# Calculated defect formation energy and maximum shift of a host atom of hydrogen interstitials

Listed below are the defect formation energy and maximum shift of a host atom of 10 hydrogen interstitials. All values were calculated with MACE-MPA-0 in MACE.

| crystal | crystal structure | defect | defect formation energy (eV) | max. shift of a host atom (Å) |
|---|---|---|---|---|
| BaSrNb2O6 | P4/mmm | H interstitial, cell of 31 atoms | 1.19 | 0.6 |
| Si | diamond | H interstitial, cell of 33 atoms | 1.18 | 0.4 |
| Al2Ga2Sb3P | P-4m2 | H interstitial, cell of 33 atoms | 1.12 | 0.5 |
| MgCd5Se3S3 | P3m1 | H interstitial, cell of 37 atoms | 0.94 | 0.7 |
| AlGa4Sb5 | R3m | H interstitial, cell of 31 atoms | 0.88 | 0.5 |
| Cs3Sb2Br9 | P-3m1 | H interstitial, cell of 29 atoms | 0.74 | 0.6 |
| NbN | WC type | H interstitial, −0.8% biaxial strain in the (0001) plane, cell of 37 atoms | 0.62 | 0.1 |
| HfCdO3 | Cm | H interstitial, cell of 31 atoms | 0.35 | 0.7 |
| Nb2AlCu | Pmmm | H interstitial, cell of 33 atoms | -0.30 | 0.1 |
| Ba2NaOsO6 | Fm-3m | H interstitial, cell of 31 atoms | -0.68 | 0.6 |

The defect formation energy and the maximum shift of a host atom show no clear relation in this table. Among these crystals, the H interstitial in BaSrNb2O6 has the highest defect formation energy, at 1.19 eV, and the H interstitial in Ba2NaOsO6 the lowest defect formation energy, at -0.68 eV.